Listed below are 9 crystals that contain oxygen with their elastic constant C13, longitudinal speed of sound and band gap. All values were computed with PBEsol using VASP.

```
crystal             C13 (GPa)  longitudinal speed of sound (km/s)  band gap (eV)
Mg5HgO6 (P4/mmm)           94                               6.574            0.0
AlAgO2 (I-42d)            111                               5.176            0.5
CsAu3O2 (P-3m1)             7                               1.464            1.7
LuBi2BrO4 (P4/mmm)         35                               3.843            1.2
NbO2 (rutile)             188                               8.040            0.0
AlAsO4 (P3_221)            17                               4.338            4.0
Sc2InCuO4 (P-6m2)          79                               6.287            0.0
MgTiO3 (R3c)              100                               8.533            3.4
AlGaCu2O4 (R-3m)          103                               6.849            1.3
```

A higher longitudinal speed of sound mostly goes with a higher elastic constant C13 in these crystals. An exception is Mg5HgO6: its longitudinal speed of sound is higher than that of AlAgO2 (6.574 km/s against 5.176 km/s), yet its elastic constant C13 is lower (94 GPa against 111 GPa).